**Crystals with the wurtzite structure: band gaps**

Below are band gaps for 8 crystals with the wurtzite structure. The values come from revPBE calculations run in Quantum ESPRESSO. Geometries were taken from PBEsol relaxations done before these calculations. The formula alone gives the mean atomic mass. It is not an output of the calculations.

| crystal | band gap (eV) | mean atomic mass (u) |
|---|---|---|
| InSb | 0.000 | 118 |
| InAs | 0.000 | 95 |
| InP | 0.822 | 73 |
| ZnO | 1.032 | 41 |
| ZnTe | 1.477 | 96 |
| ZnSe | 1.506 | 72 |
| SiC | 2.350 | 20 |
| ZnS | 2.450 | 49 |

Crystals with a higher mean atomic mass mostly have a smaller band gap. Against the trend, ZnTe has a higher mean atomic mass than InP, 96 u against 73 u, and a band gap that is larger, 1.477 eV against 0.822 eV. Band gaps from revPBE are usually smaller than measured ones.